Calculated maximum zone-centre phonon frequency without LO shift, volume per atom and formation energy for crystals of three elements

The values below were calculated, not measured. They cover maximum zone-centre phonon frequency without LO shift, volume per atom and formation energy for 14 crystals of three elements and were obtained with SevenNet-0 in SevenNet 0.13.0.

| crystal | structure | max. phonon at Γ, no LO shift (cm⁻¹) | volume per atom (Å³) | formation energy (eV/atom) |
|---|---|---|---|---|
| Hf5GeN8 | Pm | 769.0 | 15.3 | -1.314 |
| MnFeCo2 | P4mm | 341.4 | 10.4 | -0.010 |
| MgZnSe2 | Cm | 276.5 | 25.3 | -0.975 |
| Cd7HgSe8 | Cm | 174.3 | 30.1 | -0.576 |
| YIn3Te4 | I422 | 133.4 | 30.6 | -0.537 |
| ScGaN2 | P4/mmm | 591.0 | 10.8 | -1.032 |
| TaVS5 | Amm2 | 482.4 | 23.5 | -0.483 |
| Nb4P3C | Pmmm | 468.3 | 15.1 | -0.775 |
| Li2Cu3F6 | C2/m | 478.5 | 12.1 | -1.746 |
| MgHfO3 | Cmce | 682.6 | 12.4 | -3.167 |
| KLiS2 | P6_3/mmc | 492.0 | 24.1 | -0.925 |
| Co3Ni3Cu2 | P4mm | 260.0 | 11.1 | 0.093 |
| La2AsN | P4/nmm | 472.0 | 24.8 | -1.431 |
| CuAg2Sn | P2_1/m | 165.2 | 17.8 | 0.010 |

At the top of the range in maximum zone-centre phonon frequency without LO shift stood Hf5GeN8 with 769.0 cm⁻¹, and at the bottom YIn3Te4 with 133.4 cm⁻¹. Where the maximum zone-centre phonon frequency without LO shift was higher, the formation energy was mostly lower. The comparison of TaVS5 with MgZnSe2 ran the other way. With 482.4 cm⁻¹ against 276.5 cm⁻¹, TaVS5 had the higher maximum zone-centre phonon frequency without LO shift, yet its formation energy of -0.483 eV/atom was higher than the -0.975 eV/atom of MgZnSe2.